Calculated minimum direct gap, maximum zone-centre phonon frequency without LO shift, mean nearest-neighbour distance and density of crystals of two elements

For 6 crystals of two elements, the minimum direct gap, maximum zone-centre phonon frequency without LO shift, mean nearest-neighbour distance and density were computed with RPBE+D4 using the unnamed plane-wave code, and the results are given in the table.

```
crystal    structure  minimum direct gap (eV)  max. phonon at Γ, no LO shift (cm⁻¹)  mean nearest-neighbour distance (Å)  density (g/cm³)
AlN         wurtzite                     4.37                                   735                               1.8800            3.313
AlN      zinc blende                     4.33                                   670                               1.8834            3.309
AlP      zinc blende                     3.62                                   453                               2.3478            2.415
AlAs     zinc blende                     2.30                                   368                               2.4393            3.786
GaN      zinc blende                     1.87                                   553                               1.9401            6.184
AlSb     zinc blende                     1.79                                   324                               2.6500            4.310
```

At 6.184 g/cm³, GaN has the highest density in the table, and AlP, at 2.415 g/cm³, has the lowest. As a rule, though with some exceptions, the density is lower for crystals whose minimum direct gap is larger.

Against this tendency, the density of AlN (wurtzite) is higher than that of AlP, 3.313 g/cm³ as opposed to 2.415 g/cm³, even though AlN (wurtzite) has the larger minimum direct gap of the two (4.37 eV as opposed to 3.62 eV). The density shows no steady trend in the series AlN (zinc blende) 3.309 g/cm³, AlP 2.415 g/cm³, AlAs 3.786 g/cm³, AlSb 4.310 g/cm³, in which only one element changes, moving down its group.